# Calculated ionisation energy and electron affinity across single layers that contain sulfur

We calculated the ionisation energy and electron affinity of 9 single layers that contain sulfur. The method was PBE, and the program was GPAW 26.7.0. The results fill the table below.

```json
[
  {"crystal": "NbInS4", "ionisation energy (eV)": 6.143, "electron affinity (eV)": 5.9},
  {"crystal": "Pt2TeS3", "ionisation energy (eV)": 5.728, "electron affinity (eV)": 4.4},
  {"crystal": "Bi4Te2Se3S", "ionisation energy (eV)": 5.650, "electron affinity (eV)": 4.9},
  {"crystal": "MnFeP2S6", "ionisation energy (eV)": 5.207, "electron affinity (eV)": 4.4},
  {"crystal": "Hf3Te2SeS3", "ionisation energy (eV)": 5.010, "electron affinity (eV)": 4.7},
  {"crystal": "HfSnSeS3", "ionisation energy (eV)": 6.440, "electron affinity (eV)": 6.2},
  {"crystal": "Ge6Te5S", "ionisation energy (eV)": 4.314, "electron affinity (eV)": 3.4},
  {"crystal": "Ta2W2Te4Se3S", "ionisation energy (eV)": 4.985, "electron affinity (eV)": 4.9},
  {"crystal": "Zr2SnS6", "ionisation energy (eV)": 6.660, "electron affinity (eV)": 5.9}
]
```

At the top for ionisation energy stands Zr2SnS6, with 6.660 eV. At the bottom stands Ge6Te5S, with 4.314 eV. There is a clear trend. A larger electron affinity tends to come with a higher ionisation energy. A few crystals may break it.

Not every crystal fits. Ta2W2Te4Se3S has a larger electron affinity than Pt2TeS3, 4.9 eV against 4.4 eV. Yet its ionisation energy is lower, 4.985 eV against 5.728 eV. On average, the ionisation energy is 5.137 eV for the 5 crystals that contain tellurium, and 6.112 eV for the others.